## Results for films with (100) faces: surface energy, electron affinity and minimum direct gap

Listed here are surface energy, electron affinity and minimum direct gap for 9 films with (100) faces. They were obtained from calculations with the unnamed code at the PBE level.

```
crystal         crystal structure    film  surface energy (J/m²)  electron affinity (eV)  minimum direct gap (eV)
SiGeO4(100)                  Cmmm   6.1 Å                    0.7                     5.1                      3.1
CsAuBr3(100)               I4/mmm   4.0 Å                    0.1                     5.1                      0.4
SnO2(100)                P4_2/nmc  10.8 Å                    0.8                     6.3                      0.5
Y2ScInN4(100)              I4/mmm   9.5 Å                    0.9                     3.0                      0.4
InHO2(100)                 Pmn2_1  13.3 Å                    1.1                     4.9                      1.6
Si2GeC(100)                Pmn2_1   8.4 Å                    0.6                     4.5                      0.5
Al2O3(100)                   C2/m  11.6 Å                    0.6                     2.6                      4.4
ZnHg2TeS2(100)               Imm2   8.6 Å                    0.1                     4.4                      1.1
LaHS(100)                  P4/nmm  16.3 Å                    0.9                     3.1                      0.5
```

The mean minimum direct gap is 2.4 eV over the 4 crystals that contain oxygen and 0.6 eV over all other entries. The electron affinity and the minimum direct gap show no consistent trend with respect to each other here.